# Formation energy and maximum zone-centre phonon frequency without LO shift for crystals of three elements

This table holds calculated formation energy and maximum zone-centre phonon frequency without LO shift for 7 crystals of three elements. The method is SevenNet-0, and the program is SevenNet 0.13.0.

```
crystal	structure	formation energy (eV/atom)	max. phonon at Γ, no LO shift (cm⁻¹)
ScInO3	P2/m	-2.436	580.25
ZnCu5O6	P-3m1	-0.577	427.45
HgPtPb4	I422	-0.010	122.89
Ga5AsP4	I-4m2	-0.409	326.01
Ni7PtSi4	Pmm2	-0.549	420.70
ZrNbO4	P-4m2	-2.813	534.59
AgRh2Ru	P3m1	0.229	222.96
```

By and large, the crystals with the higher maximum zone-centre phonon frequency without LO shift are those with the lower formation energy. Compare ScInO3 with ZrNbO4. With 580.25 cm⁻¹, ScInO3 has the higher maximum zone-centre phonon frequency without LO shift (against 534.59 cm⁻¹), yet its formation energy of -2.436 eV/atom is higher than the -2.813 eV/atom of ZrNbO4. The 3 entries that contain oxygen average -1.942 eV/atom in formation energy, against -0.185 eV/atom for all other entries. The highest formation energy belongs to AgRh2Ru (0.229 eV/atom), the lowest to ZrNbO4 (-2.813 eV/atom).